We start with a table of 8 point defects in crystals that contain germanium. Its columns show the maximum shift of a host atom, density of states near the Fermi level and defect formation energy, each calculated with the unnamed plane-wave code at the LDA level.

| crystal | crystal structure | defect | max. shift of a host atom (Å) | DOS within 0.4 eV of the Fermi level (states/eV per atom) | defect formation energy (eV) |
|---|---|---|---|---|---|
| Si3GeSnC3 | P3m1 | Ge-on-Si antisite (site 3 of 3), cell of 32 atoms | 0.080 | 0.131 | 0.905 |
| Ti4Co7Ge6 | Im-3m | Co-on-Ti antisite, cell of 34 atoms | 0.113 | 0.697 | 2.387 |
| Sc4Co7Ge6 | Im-3m | Sc-on-Co antisite (6-fold site), cell of 34 atoms | 0.126 | 0.685 | 1.762 |
| CuGeAs | half-Heusler | As-on-Cu antisite, cell of 24 atoms | 0.139 | 0.327 | 1.377 |
| LaCo2Ge | R-3m | Ge vacancy, cell of 31 atoms | 0.184 | 1.018 | 3.299 |
| Pt2SiGe | Pmc2_1 | Pt vacancy (next to 4 Ge, 4 Pt and 2 Si), cell of 31 atoms | 0.264 | 0.262 | 1.389 |
| Ta4GeC3 | P-43m | Ta vacancy, cell of 63 atoms | 0.506 | 0.417 | 3.933 |
| GeSn3C2 | I-4m2 | Sn vacancy (2-fold site), cell of 29 atoms | 0.993 | 0.249 | 0.835 |

The maximum shift of a host atom ranges from 0.080 Å for the Ge-on-Si antisite in Si3GeSnC3 up to 0.993 Å for the Sn vacancy in GeSn3C2. There is no clear link between the density of states near the Fermi level and the maximum shift of a host atom among these crystals. We treat the defects as neutral, and the energies assume that atoms are exchanged with the pure elements.